Crystals of three elements, calculated bulk modulus, elastic constant C11 and maximum zone-centre phonon frequency without LO shift

This memo covers 8 crystals of three elements. Their bulk modulus, elastic constant C11 and maximum zone-centre phonon frequency without LO shift were calculated with the unnamed plane-wave code using r2SCAN+D3(BJ), and the results are tabulated below.

| crystal | bulk modulus (GPa) | C11 (GPa) | max. phonon at Γ, no LO shift (cm⁻¹) |
|---|---|---|---|
| TaNbC2 (P4/mmm) | 333.26 | 642.19 | 618.5 |
| Lu2Zr2O7 (Fd-3m) | 185.38 | 336.12 | 794.1 |
| ZnSiN2 (P-6m2) | 217.34 | 303.77 | 634.1 |
| YInO3 (R32) | 164.01 | 276.42 | 599.1 |
| MgCuBi (half-Heusler) | 68.45 | 107.03 | 200.7 |
| Al4Se3S (P3m1) | 31.82 | 104.73 | 474.9 |
| Bi2Sb2S3 (R-3m) | 35.46 | 94.39 | 250.8 |
| Ba6GaN5 (P6_3/mcm) | 57.69 | 89.19 | 603.7 |

Crystals whose bulk modulus is higher mostly show a higher elastic constant C11 as well. Compare Ba6GaN5 with Al4Se3S: bulk modulus 57.69 GPa against 31.82 GPa, elastic constant C11 89.19 GPa against 104.73 GPa. Here the higher bulk modulus comes with a lower elastic constant C11, contrary to the tendency.